# Calculated formation energies of crystals that contain tungsten

We ran PBE calculations in CP2K for 9 crystals that contain tungsten and report their formation energies in the following table. The column with the mean atomic mass needs no calculation, since the formula fixes it.

```
crystal    structure  formation energy (eV/atom)  mean atomic mass (u)
WMoTeO9         P3m1                       -1.49                    46
WPbO5             Pc                       -1.47                    67
ZrWN2            P-6                       -1.09                    76
VW2N3         Pmn2_1                       -0.57                    77
CrWP2           P3m1                       -0.44                    74
Al3IrW          I4mm                       -0.28                    91
W5Mo2           Fmmm                        0.00                   159
TaW2SiGe5         Cm                        0.00                   104
AlW          WC type                        0.03                   105
```

Of all entries, AlW has the highest formation energy (0.03 eV/atom), while WMoTeO9 has the lowest (-1.49 eV/atom). In most cases, the crystal with the higher formation energy also has the higher mean atomic mass. Compare CrWP2 and ZrWN2: CrWP2 has a higher formation energy, -0.44 eV/atom against -1.09 eV/atom, and still its mean atomic mass of 74 u is lower than the 76 u of ZrWN2.